# Volume per atom, density and maximum atomic spin moment of crystals of space group Cmmm

Here we give the volume per atom, density and maximum atomic spin moment for 7 crystals of space group Cmmm. These are calculated values, obtained with r2SCAN in VASP. Mean atomic masses were not computed in this study but derived from the formulas.

```
crystal     volume per atom (Å³)  density (g/cm³)  max. spin moment of an atom (μB)  mean atomic mass (u)
Mn2Ni9Pt                   11.49            10.03                               3.7                 69.43
TaVO4                      11.11             7.37                               1.8                 49.31
Ti2VWO8                    10.72             5.92                               2.1                 38.21
Hf3VO8                     11.75             8.41                               1.0                 59.53
ZrHf2VO8                   11.86             7.32                               1.0                 52.26
HfVO4                      11.12             7.30                               1.0                 48.90
La3TiAl2O9                 11.33             6.47                               0.7                 44.17
```

Ti2VWO8 and Mn2Ni9Pt mark the lower and upper limits of the density, with 5.92 g/cm³ and 10.03 g/cm³ respectively. On the whole, the higher the density, the higher the mean atomic mass. The trend has exceptions. TaVO4 has a higher density than ZrHf2VO8 (7.37 g/cm³ against 7.32 g/cm³), yet its mean atomic mass, 49.31 u, is lower than that of ZrHf2VO8, 52.26 u.